The table below lists the substitution energy and distance to the site's neighbours of 10 point defects in crystals that contain tellurium, all calculated with r2SCAN+D3(BJ) in the unnamed plane-wave code.

| crystal | crystal structure | defect | substitution energy (eV) | mean distance to neighbours (Å) |
|---|---|---|---|---|
| WMoTe2S2 | Cm | Sb-doped, cell of 36 atoms | 4.686 | 2.78 |
| Hf3Te2S4 | P3m1 | Ta-doped, cell of 36 atoms | 2.613 | 2.51 |
| W2Mo2TeS7 | P3m1 | As-doped, cell of 36 atoms | 2.114 | 2.53 |
| SiTe2 | CdI2 type | Bi-doped, cell of 54 atoms | 0.725 | 2.84 |
| CdTe | P3_121 | Hg-doped, cell of 24 atoms | 0.703 | 2.87 |
| InSb3Te6 | R3m | As-doped, cell of 40 atoms | 0.569 | 2.74 |
| In3Te4 | R-3m | Zn-doped, cell of 28 atoms | 0.421 | 2.91 |
| Bi2Te2S | R-3m | I-doped, cell of 35 atoms | 0.096 | 3.24 |
| Bi3Te2S | P-3m1 | O-doped, cell of 36 atoms | -0.426 | 2.32 |
| VMo3Te8 | Pm | Br-doped, cell of 24 atoms | -0.466 | 2.55 |

Comparing substitution energy with distance to the site's neighbours across the table reveals no clear pattern.